We computed band gap and mean nearest-neighbour distance with rev-vdW-DF2 in CP2K for 9 sheets that contain indium, and the table gives the results.

| crystal | form | band gap (eV) | mean nearest-neighbour distance (Å) |
|---|---|---|---|
| InGeBiTe4 | single layer | 0.0 | 2.991 |
| In2BiSbTe3Se3 | single layer | 0.7 | 2.810 |
| In2TeSe | single layer | 1.0 | 2.780 |
| InGeSbSe4 | single layer | 0.6 | 2.743 |
| InSe | turned 180°, Se over In | 0.9 | 2.687 |
| GaInTeSe | single layer | 0.4 | 2.662 |
| GaIn3Se4 | single layer | 1.4 | 2.611 |
| GaInSe2 | single layer | 1.5 | 2.536 |
| InBrO | single layer | 2.2 | 2.346 |

For the band gap, the extremes are InBrO (2.2 eV) and InGeBiTe4 (0.0 eV). As a rule, crystals with a larger band gap here have a smaller mean nearest-neighbour distance, though not every pair follows it. The tendency does not hold for In2TeSe and GaInTeSe. The band gap is 1.0 eV for In2TeSe and 0.4 eV for GaInTeSe, while the mean nearest-neighbour distance is 2.780 Å and 2.662 Å respectively, so the mean nearest-neighbour distance of In2TeSe is larger.